# Calculated lattice parameter a and transverse speed of sound of crystals of the Cu3Au type

The table covers 11 crystals of the Cu3Au type. Each row gives the lattice parameter a and transverse speed of sound as calculated with PBEsol in VASP 6.6.1.

| crystal | a (Å) | transverse speed of sound (km/s) |
|---|---|---|
| Mn3Fe | 3.443 | 4.2 |
| PdRu3 | 3.787 | 3.8 |
| NiRu3 | 3.702 | 3.7 |
| PtRu3 | 3.798 | 3.7 |
| NbRu3 | 3.850 | 3.5 |
| NbFe3 | 3.623 | 3.1 |
| NbCd3 | 4.234 | 2.4 |
| CaCd3 | 4.556 | 1.7 |
| InAg3 | 4.140 | 1.6 |
| AgAu3 | 4.070 | 1.3 |
| MgPb3 | 4.817 | 1.1 |

The transverse speed of sound and the lattice parameter a tend to move in opposite directions in this table. An exception to this is PtRu3 compared with NbFe3. Its transverse speed of sound is higher (3.7 km/s against 3.1 km/s), and still its lattice parameter a (3.798 Å) is larger than that of NbFe3 (3.623 Å). The same happens with NbCd3 and AgAu3. Although NbCd3 has the higher transverse speed of sound, 2.4 km/s against 1.3 km/s, its lattice parameter a of 4.234 Å is larger than that of AgAu3, which is 4.070 Å. MgPb3 sits at the low end with a transverse speed of sound of 1.1 km/s, and Mn3Fe at the high end with 4.2 km/s. For the 4 crystals that contain ruthenium, the mean transverse speed of sound comes to 3.7 km/s, compared with 2.2 km/s for all other entries.